### A comparison of band gap, density and volume per atom in crystals of space group P3m1 that contain oxygen

The table below lists the band gap, density and volume per atom of 14 crystals of space group P3m1 that contain oxygen. All values were calculated with WC in SIESTA.

| crystal | band gap (eV) | density (g/cm³) | volume per atom (Å³) |
|---|---|---|---|
| ZnCdO2 | 0.00 | 6.223 | 14.00 |
| MgCd3Sn2O6 | 0.00 | 5.833 | 16.49 |
| MgCd3Cu2O6 | 0.00 | 6.043 | 13.39 |
| Zn5CdO6 | 0.24 | 5.951 | 12.45 |
| Mg2ZnCdO4 | 0.88 | 4.636 | 13.00 |
| MgZnO2 | 1.80 | 4.234 | 11.93 |
| LuYBi2O6 | 1.81 | 9.069 | 14.24 |
| TiGe3O8 | 2.64 | 2.448 | 22.26 |
| LaScAl2O6 | 2.96 | 4.945 | 11.21 |
| Ti3GeO8 | 3.51 | 2.020 | 23.59 |
| LaLu2ScO6 | 3.52 | 8.033 | 13.02 |
| LaY2ScO6 | 3.54 | 5.669 | 13.41 |
| LaYO3 | 3.95 | 6.213 | 14.74 |
| LaLuO3 | 3.99 | 8.388 | 14.33 |

No clear tendency links the band gap to the volume per atom in these results. Taking only the 5 crystals that contain cadmium, the mean band gap comes out as 0.22 eV, compared with 3.08 eV for the remaining ones.

Calculations of this kind say nothing about whether all of these crystals can be made, and a few of them are known only on paper.